### Calculated minimum direct gap, elastic constant C33 and electronic permittivity for crystals of space group P4/mmm

The table lists the minimum direct gap, elastic constant C33 and electronic permittivity of 12 crystals of space group P4/mmm, calculated with PBEsol in Quantum ESPRESSO.

| crystal | minimum direct gap (eV) | C33 (GPa) | electronic relative permittivity |
|---|---|---|---|
| GaAlN2 | 2.202 | 398.0 | 6.53 |
| KLaTi2O6 | 2.050 | 352.1 | 6.42 |
| MgZnO2 | 2.879 | 280.2 | 4.31 |
| Ba2TaAlO6 | 1.323 | 254.3 | 4.96 |
| BaYSe2F | 1.688 | 158.6 | 5.86 |
| YHF2 | 4.024 | 96.5 | 2.38 |
| KN3 | 3.546 | 92.5 | 2.48 |
| NaLiCl2 | 5.435 | 60.3 | 2.76 |
| CsKF2 | 5.193 | 56.9 | 2.24 |
| RbKH2 | 3.238 | 54.4 | 3.35 |
| NaLiBr2 | 4.361 | 50.4 | 3.19 |
| BaNa4S2Cl2 | 2.377 | 34.6 | 3.11 |

The elastic constant C33 and the electronic permittivity tend to rise together: a higher elastic constant C33 usually comes with a higher electronic permittivity. YHF2 and RbKH2 run counter to this tendency. The elastic constant C33 of YHF2 (96.5 GPa) exceeds that of RbKH2 (54.4 GPa), whereas the electronic permittivity of YHF2 (2.38) is lower than that of RbKH2 (3.35). The elastic constant C33 ranges from 34.6 GPa for BaNa4S2Cl2 to 398.0 GPa for GaAlN2.